Here 13 crystals that contain tantalum appear with their minimum optical phonon frequency, basal-plane Drude plasma energy and product of resistivity and mean free path, each computed with PBEsol using the unnamed plane-wave code.

| crystal | structure | min. optical phonon at Γ (cm⁻¹) | basal-plane Drude plasma energy (eV) | resistivity × mean free path (×10⁻¹⁶ Ω m²) |
|---|---|---|---|---|
| Ta2NbVC2 | P3m1 | 80.54 | 2.484 | 31.4 |
| Ta3VC2 | P3m1 | 73.88 | 2.621 | 30.0 |
| TiTaAlRh | P4mm | 116.81 | 3.809 | 14.7 |
| TiTaGe | I4/mmm | 116.00 | 4.366 | 13.7 |
| TaWSi2Ge2 | P4/mmm | 128.08 | 4.431 | 21.6 |
| TiTaAlRu | P4mm | 126.48 | 4.718 | 9.0 |
| Ta3Cu2 | I4/mmm | 98.48 | 5.371 | 10.7 |
| Ta2AlC | R3m | 137.80 | 5.917 | 13.2 |
| TaAl3Cu2 | P4mm | 61.64 | 6.027 | 10.0 |
| TaRhW2 | P4/mmm | 104.30 | 6.451 | 6.5 |
| TaNbC2 | P4/mmm | 183.69 | 7.748 | 7.2 |
| TaNbP2 | P4/mmm | −136.47 | 7.970 | 5.9 |
| TaMoCN | P4/mmm | −148.67 | 9.198 | 5.4 |

Crystals with a larger product of resistivity and mean free path mostly have a lower basal-plane Drude plasma energy. Ta2AlC breaks the pattern relative to TiTaAlRu. Its product of resistivity and mean free path is larger (13.2 ×10⁻¹⁶ Ω m² against 9.0 ×10⁻¹⁶ Ω m²), and still its basal-plane Drude plasma energy is higher (5.917 eV against 4.718 eV). Of all entries, Ta2NbVC2 reaches the largest product of resistivity and mean free path (31.4 ×10⁻¹⁶ Ω m²), while TaMoCN stays at the smallest (5.4 ×10⁻¹⁶ Ω m²). Some frequencies in the table carry a minus sign. The sign stands for an imaginary frequency, and an imaginary frequency means that this form of the structure is not stable. These results say nothing about whether every crystal here can actually be made. Some are known only from calculations.